## Volume per atom, elastic constant C11 and density of crystals that contain iron

The table lists volume per atom, elastic constant C11 and density for 16 crystals that contain iron. All values were calculated at the SevenNet-0 level with SevenNet.

| crystal | structure | volume per atom (Å³) | C11 (GPa) | density (g/cm³) |
|---|---|---|---|---|
| BaFe2AsP | I4mm | 19.1 | 138.4 | 6.2 |
| Ga2FePt | P4/mmm | 13.8 | 131.5 | 11.8 |
| MnFe2NiPt2 | P4/mmm | 12.4 | 514.4 | 13.8 |
| EuFe2AsP | I4mm | 16.2 | 150.7 | 7.6 |
| FePt2Ir | Heusler | 14.6 | 210.0 | 18.1 |
| FeAsO3 | R3m | 13.9 | 138.3 | 4.3 |
| MnFe2Pt | P3m1 | 12.9 | 235.2 | 11.7 |
| Fe2Co3Cu3 | P-4m2 | 11.4 | 211.5 | 8.8 |
| BeFeCoSi | F-43m | 9.7 | 262.3 | 6.5 |
| Fe2CoPt | I4/mmm | 12.5 | 176.9 | 12.2 |
| MnFe4W | P6_3mc | 11.8 | 305.0 | 10.8 |
| GaFeSb2O6 | R3 | 13.1 | 123.2 | 5.9 |
| Ti4CrFe2Cu | R3m | 13.5 | 203.1 | 6.5 |
| MgFeGe | P-62m | 15.0 | 123.9 | 5.6 |
| FeNi3Si2 | P-3m1 | 10.8 | 229.6 | 7.4 |
| FeCo2MoP2 | P-62m | 11.6 | 248.2 | 7.9 |

The elastic constant C11 ranges from 123.2 GPa for GaFeSb2O6 to 514.4 GPa for MnFe2NiPt2. The volume per atom and the elastic constant C11 tend to move in opposite directions. The tendency does not hold for EuFe2AsP compared with GaFeSb2O6. EuFe2AsP has the larger volume per atom, 16.2 Å³ against 13.1 Å³. Its elastic constant C11 of 150.7 GPa is still higher than the 123.2 GPa of GaFeSb2O6. The volume per atom of MnFe2NiPt2 (12.4 Å³) is close to that of Fe2CoPt (12.5 Å³). The elastic constant C11, however, is 514.4 GPa for MnFe2NiPt2 and 176.9 GPa for Fe2CoPt. 3 crystals in the table contain manganese. Their mean elastic constant C11 is 351.5 GPa, compared with 180.6 GPa for the remaining ones.